The table brings together 7 films that contain arsenic and their ionisation energy, electron affinity and band gap, every figure the result of a calculation with PBEsol, run in VASP.

\begin{tabular}{lrrrrr}
\hline
crystal & crystal structure & film & ionisation energy (eV) & electron affinity (eV) & band gap (eV) \\
\hline
AlIn2AsP2(010) & Cm & 6.2 Å & 5.26 & 4.78 & 0.484 \\
GaIn2AsP2(11-20) & P3m1 & 8.2 Å & 5.14 & 3.98 & 1.154 \\
RhAsTe(001) & P2\_13 & 6.2 Å & 4.86 & 4.55 & 0.310 \\
AlGa4As5(100) & Imm2 & 4.0 Å & 5.31 & 3.72 & 1.595 \\
Ga2AsP(001) & C2/m & 6.7 Å & 5.01 & 4.45 & 0.565 \\
Ga2SbAs(11-20) & R3m & 6.3 Å & 4.81 & 4.77 & 0.000 \\
AlIn4AsP4(11-20) & R3m & 6.2 Å & 5.28 & 4.73 & 0.548 \\
\hline
\end{tabular}

A larger electron affinity tends to go with a smaller band gap in this table. One pair that breaks the pattern is AlIn2AsP2(010) and RhAsTe(001). Although AlIn2AsP2(010) has a larger electron affinity (4.78 eV, compared with 4.55 eV for RhAsTe(001)), its band gap is larger (0.484 eV, compared with 0.310 eV). For electron affinity, AlIn2AsP2(010) sits at the upper end of the table with 4.78 eV and AlGa4As5(100) at the lower end with 3.72 eV.